The table lists the density of states near the Fermi level, net spin moment per atom and degree of spin polarisation near the Fermi level of 8 crystals of four elements, calculated with PBEsol in GPAW. A relaxation with LDA preceded these calculations and supplied the crystal structures. The mean atomic mass is determined by the formula and is independent of the calculations.

```
crystal,DOS within 0.2 eV of the Fermi level (states/eV per atom),mean atomic mass (u),net moment per atom (μB),degree of spin polarisation (%)
Cs2TlNiF6 (Fm-3m),0.2,64.3,0.10,100.0
AlFeBi2O6 (I4/m),0.5,59.7,0.10,97.9
KTiSeS (Pmm2),0.7,49.5,0.24,78.2
AlRuBi2O6 (I4/m),0.5,64.2,0.10,76.9
CsTiSeS (Pmm2),0.7,73.0,0.23,76.1
Fe2Pd4SiGe (P4/mmm),1.0,79.8,0.73,64.6
TiFeCoRe (P4mm),1.2,87.2,0.57,27.9
VCu2BrN2 (P-6m2),0.7,47.7,0.10,6.3
```

In most pairs of crystals, the one whose density of states near the Fermi level is higher has the lower degree of spin polarisation near the Fermi level. Fe2Pd4SiGe has a higher density of states near the Fermi level than VCu2BrN2 (1.0 states/eV per atom against 0.7 states/eV per atom), yet its degree of spin polarisation near the Fermi level is higher, at 64.6 % against 6.3 %.